Below are the density of states near the Fermi level and work function for 13 single layers. I computed every value with LDA in GPAW 26.7.0. Before these runs, the structures were relaxed with r2SCAN+D3(BJ).

```
crystal     DOS within 0.2 eV of the Fermi level (states/eV per atom)  work function (eV)
Hf2Te3S                                                         0.210                4.98
TaMoS4                                                          0.463                6.26
YBr                                                             1.369                4.75
PtTe                                                            0.560                4.78
Ti2PTe2                                                         0.463                5.14
TaWMo2S8                                                        0.270                6.05
VWMoS6                                                          0.411                6.04
ZrHfTe2Se2                                                      0.148                5.19
CuTe                                                            0.343                4.80
NbSe2                                                           0.918                5.86
LiC12                                                           0.169                3.63
HfTaTe4                                                         0.517                4.74
MoTe2                                                           0.234                4.80
```

Sorting by the density of states near the Fermi level does not bring the work function into any recognisable order. The work function runs from 3.63 eV for LiC12 up to 6.26 eV for TaMoS4. The 4 crystals that contain sulfur have a mean work function of 5.83 eV, the others one of 4.85 eV.